## Work function and maximum atomic spin moment calculated for films that contain manganese

The following table summarizes the work function and maximum atomic spin moment of 6 films that contain manganese, as calculated with GPAW 26.7.0 at the WC level. The structures used here were obtained from a preceding relaxation with PBE.

| crystal | crystal structure | film | work function (eV) | max. spin moment of an atom (μB) |
|---|---|---|---|---|
| Mn2AlGa(110) | Pmmm | 13.0 Å | 4.643 | 2.865 |
| NbMnGe4(100) | – | 8 Å, Ge at the surface | 4.526 | 2.071 |
| MnBi(10-10) | – | 11 Å, Bi at the surface | 4.348 | 3.532 |
| NbMnGe2Pb2(100) | – | 8 Å, Pb at the surface | 4.309 | 2.528 |
| Mn3Bi2As(10-10) | – | 11 Å, As at the surface | 4.603 | 3.517 |
| Mn2Fe3(001) | – | 7 Å, Mn at the surface | 3.893 | 3.402 |

Of all entries, Mn2AlGa(110) shows the largest work function (4.643 eV) and Mn2Fe3(001) the smallest (3.893 eV). No consistent trend linking the maximum atomic spin moment to the work function can be identified from the values listed.